# Films that contain silicon: surface energy and mean nearest-neighbour distance

This table contains calculated values of surface energy and mean nearest-neighbour distance for 18 films that contain silicon. The calculations used PET-OMat-S and were carried out in UPET 0.3.1.

<table>
<tr><th>crystal</th><th>crystal structure</th><th>film</th><th>surface energy (J/m²)</th><th>mean nearest-neighbour distance (Å)</th></tr>
<tr><td>WSiGe(001)</td><td>Cmcm</td><td>11.5 Å</td><td>1.7</td><td>2.585</td></tr>
<tr><td>PdSi(001)</td><td>Pnma</td><td>6.1 Å</td><td>1.3</td><td>2.428</td></tr>
<tr><td>SrZnPdSi2(100)</td><td>I-4m2</td><td>6.4 Å</td><td>0.9</td><td>2.597</td></tr>
<tr><td>TiTaSi4(100)</td><td>Amm2</td><td>8.8 Å</td><td>1.8</td><td>2.497</td></tr>
<tr><td>TiIrSi2(001)</td><td>P2_1/m</td><td>12.0 Å</td><td>1.8</td><td>2.426</td></tr>
<tr><td>TiSi2(100)</td><td>Fddd</td><td>4.8 Å</td><td>1.9</td><td>2.458</td></tr>
<tr><td>HfTiSi4(001)</td><td>P2/c</td><td>6.0 Å</td><td>1.6</td><td>2.512</td></tr>
<tr><td>NiSi2(110)</td><td>fluorite</td><td>11.5 Å</td><td>1.1</td><td>2.315</td></tr>
<tr><td>CdSiAs2(11-20)</td><td>R3m</td><td>8.3 Å</td><td>0.2</td><td>2.412</td></tr>
<tr><td>NiPdSi2(100)</td><td>Pmn2_1</td><td>11.9 Å</td><td>1.3</td><td>2.323</td></tr>
<tr><td>ZnSiSb2(11-20)</td><td>P3m1</td><td>8.6 Å</td><td>0.3</td><td>2.584</td></tr>
<tr><td>RuMoSi(110)</td><td>half-Heusler</td><td>10.2 Å</td><td>2.3</td><td>2.459</td></tr>
<tr><td>Zr2SiC(010)</td><td>Pmc2_1</td><td>10.1 Å</td><td>1.9</td><td>2.351</td></tr>
<tr><td>CoSi(001)</td><td>P2_13</td><td>8.9 Å</td><td>1.9</td><td>2.295</td></tr>
<tr><td>SrAuSi3(100)</td><td>I4mm</td><td>6.6 Å</td><td>0.7</td><td>2.646</td></tr>
<tr><td>Zr2Si(101)</td><td>I4/mcm</td><td>8.2 Å</td><td>1.9</td><td>2.723</td></tr>
<tr><td>CoPtSiGe(010)</td><td>Pmc2_1</td><td>6.0 Å</td><td>1.6</td><td>2.309</td></tr>
<tr><td>TiTaSi2(010)</td><td>Pmc2_1</td><td>5.0 Å</td><td>2.4</td><td>2.484</td></tr>
</table>

The largest mean nearest-neighbour distance in the table belongs to Zr2Si(101) (2.723 Å), the smallest to CoSi(001) (2.295 Å). Mean nearest-neighbour distance and surface energy do not follow each other in any evident way here.